For this sheet I ran rev-vdW-DF2 calculations in VASP on 11 point defects in crystals that contain tellurium. The table gives the resulting outward shift of the neighbours, gap between filled and empty levels and defect formation energy.

```
crystal      crystal structure                                                                        defect  mean outward shift of neighbours (Å)  gap between filled and empty levels (eV)  defect formation energy (eV)
Ga7InTe3Se5               P3m1                                    Te vacancy (site 3 of 3), cell of 47 atoms                                  −0.4                                      0.32                         0.497
WTe2                  P6_3/mmc  W-on-Te antisite, +2.4% biaxial strain in the (0001) plane, cell of 24 atoms                                  −0.3                                      0.00                         4.396
MoTe2                 P6_3/mmc   Mo-on-Te antisite, +2% biaxial strain in the (0001) plane, cell of 24 atoms                                  −0.1                                      0.00                         4.962
GeSb2Te4                   R3m                                   Te vacancy (next to 3 Sb), cell of 27 atoms                                  −0.1                                      0.15                         1.524
Ge2BiSb3Te8                 Pm                                    Te vacancy (site 8 of 8), cell of 27 atoms                                  −0.1                                      0.11                         1.646
WMoTe4                    Pmma                                                  Mo vacancy, cell of 23 atoms                                  −0.1                                      0.00                         3.040
MoTeSe                  P6_3mc                                                  Te vacancy, cell of 23 atoms                                  −0.1                                      0.18                         2.515
Mo4Te7Se                    Pm                                    Te vacancy (site 6 of 7), cell of 23 atoms                                  −0.1                                      0.03                         2.928
WTeSe                    P-6m2                                           Se-on-Te antisite, cell of 24 atoms                                   0.0                                      0.69                        −0.821
SnBi4Te7                 P-3m1                             Bi-on-Te antisite (site 1 of 4), cell of 36 atoms                                   0.0                                      0.00                         1.258
SnPb4Te2S3                 R3m                                    Pb vacancy (site 2 of 4), cell of 29 atoms                                   0.0                                      0.00                         2.008
```

The gap between filled and empty levels and the defect formation energy tend to move in opposite directions: where the gap between filled and empty levels is larger, the defect formation energy is mostly lower. The tendency does not hold for the Te vacancy in MoTeSe and the Bi-on-Te antisite in SnBi4Te7: although the gap between filled and empty levels of the Te vacancy in MoTeSe (0.18 eV) is larger than that of the Bi-on-Te antisite in SnBi4Te7 (0.00 eV), the defect formation energy of the Te vacancy in MoTeSe (2.515 eV) is higher than that of the Bi-on-Te antisite in SnBi4Te7 (1.258 eV). Split into two groups, the table gives a mean gap between filled and empty levels of 0.30 eV for the 4 crystals that contain selenium and 0.04 eV for all others. I treat the defects as neutral and take the pure elements as the source and sink of exchanged atoms.